This file holds density of states near the Fermi level and net spin moment per atom for 6 crystals of space group I4/mmm. The values come from r2SCAN calculations run in VASP. Unlike the other values, the mean atomic mass does not come from the calculations. It is fixed by the formula.

<table>
<tr><th>crystal</th><th>DOS within 0.2 eV of the Fermi level (states/eV per atom)</th><th>net moment per atom (μB)</th><th>mean atomic mass (u)</th></tr>
<tr><td>Al3Fe2</td><td>0.85</td><td>0.0</td><td>38.53</td></tr>
<tr><td>Ba2NiCu2Se2O2</td><td>0.45</td><td>0.1</td><td>72.27</td></tr>
<tr><td>Ba2CoCu2Se2O2</td><td>0.26</td><td>0.3</td><td>72.29</td></tr>
<tr><td>NdZn2Si2</td><td>0.82</td><td>0.7</td><td>66.23</td></tr>
<tr><td>FeCo4Ni4</td><td>0.98</td><td>1.4</td><td>58.48</td></tr>
<tr><td>GdRu2Pb2</td><td>0.52</td><td>1.4</td><td>154.76</td></tr>
</table>

FeCo4Ni4 has the highest density of states near the Fermi level in the table, 0.98 states/eV per atom. Ba2CoCu2Se2O2 has the lowest density of states near the Fermi level, 0.26 states/eV per atom. The table shows a trend. Where the mean atomic mass is higher, the density of states near the Fermi level is mostly lower. Compare FeCo4Ni4 and Al3Fe2. FeCo4Ni4 has the higher mean atomic mass, 58.48 u against 38.53 u. But its density of states near the Fermi level is higher, 0.98 states/eV per atom against 0.85 states/eV per atom.